With PET-OMat-S in UPET, the density and volume per atom were calculated for 11 crystals of space group P6/mmm. The table collects the results. Mean atomic masses are derived from the formulas and do not come from the calculations.

\begin{tabular}{lrrr}
\hline
crystal & density (g/cm³) & mean atomic mass (u) & volume per atom (Å³) \\
\hline
LuIr3B2 & 16.0 & 128.9 & 13.4 \\
BaTiIr6Si4 & 12.0 & 120.9 & 16.8 \\
CaZrIr6Si4 & 11.9 & 116.4 & 16.2 \\
In2Ni3Au & 9.7 & 100.4 & 17.2 \\
LaYRu6Sn4 & 9.1 & 109.1 & 20.0 \\
GdCo3Ni2 & 9.1 & 75.2 & 13.8 \\
CuSn & 7.7 & 91.1 & 19.7 \\
YCu5 & 7.6 & 67.8 & 14.9 \\
ScMn6Ge6 & 7.3 & 62.3 & 14.2 \\
Zn & 7.0 & 65.4 & 15.4 \\
TbYGa4 & 6.9 & 87.8 & 21.2 \\
\hline
\end{tabular}

Crystals with a higher mean atomic mass mostly have a higher density as well, though the rule does not hold for every pair. Not every pair follows this. TbYGa4 has a higher mean atomic mass than YCu5, 87.8 u against 67.8 u, yet its density is lower: 6.9 g/cm³ against 7.6 g/cm³. For TbYGa4, the heavier atoms are outweighed by a larger volume per atom: 21.2 Å³ against 14.9 Å³ for YCu5. This is why TbYGa4 is the less dense of the two. Of the entries, 3 contain iridium. Their mean density is 13.3 g/cm³, while the remaining crystals average 8.1 g/cm³.